### Crystals that contain tellurium: volume per atom and density

Listed below are 18 crystals that contain tellurium with their volume per atom and density, as obtained from PBEsol calculations in GPAW.

```
crystal,volume per atom (Å³),density (g/cm³)
Sr2CuTeO6 (Fm-3m),12.3,6.2
Sr2CaTeO6 (C2/m),13.8,5.3
ZrVTeS7 (P1),19.2,4.3
AlAuTeSe (P4mm),21.7,8.2
Ge3Te2S (I4/mmm),23.5,5.9
VNiTe4 (P2_1/m),23.7,7.2
Al2GaTe3 (C2/m),24.5,5.7
In2GeTe2S2 (I-4m2),24.7,6.0
As4Te3 (C2/m),24.8,6.5
GaIn2Te2Se (P3m1),26.0,6.8
GaTe (I4/mcm),26.1,6.3
PtSnTe4 (P2/m),26.8,8.5
MnZnTe2 (Cm),28.4,5.5
CdSn3Te3Se (Pmmm),28.7,6.7
MnZnTe2 (P-4m2),28.9,5.4
SbTe4 (P4/mcc),30.8,6.8
SnTe (rock salt),30.9,6.6
Mg2Cd2Te3Se (Cm),31.8,4.8
```

The density is highest for PtSnTe4 (8.5 g/cm³) and lowest for ZrVTeS7 (4.3 g/cm³). A relation between density and volume per atom cannot be made out from these values. The density is obtained as mean atomic mass over volume per atom. For mass in u and volume in Å³, multiplication by 1.6605 converts the result to g/cm³. Sr2CuTeO6 and GaTe have nearly the same density (6.2 g/cm³ and 6.3 g/cm³), but their volume per atom differs clearly: 12.3 Å³ and 26.1 Å³.